# Maximum atomic spin moment and gap between filled and empty levels for a set of point defects in crystals that contain oxygen

The table lists the maximum atomic spin moment and gap between filled and empty levels of 10 point defects in crystals that contain oxygen. All values were calculated with TASK in VASP 6.6.1. The crystal structures had been relaxed with r2SCAN before these calculations.

| crystal | crystal structure | defect | max. spin moment of an atom (μB) | gap between filled and empty levels (eV) |
|---|---|---|---|---|
| Mg2SiO4 | P-3m1 | Ga-doped, cell of 42 atoms | 0.19 | 0.03 |
| Bi2SeO2 | I4/mmm | Cr-doped, cell of 25 atoms | 3.35 | 0.00 |
| BeO | wurtzite | P-doped, cell of 72 atoms | 0.36 | 0.00 |
| ZrO2 | Pca2_1 | 25% Ca | 0.58 | 0.00 |
| In2Si2O7 | C2/m | Pb-doped, cell of 33 atoms | 0.29 | 0.60 |
| WO3 | P6/mmm | 11.1% Pt | 0.56 | 0.00 |
| La2O3 | P-3m1 | Br-doped, cell of 45 atoms | 0.06 | 0.00 |
| TiVO3 | R3c | Mg-doped, cell of 40 atoms | 2.34 | 0.65 |
| AlBiO3 | R3c | Ti-doped, cell of 40 atoms | 0.93 | 0.93 |
| In2O3 | R-3c | V-doped, cell of 40 atoms | 1.98 | 0.27 |

For these crystals, the maximum atomic spin moment and the gap between filled and empty levels appear unrelated.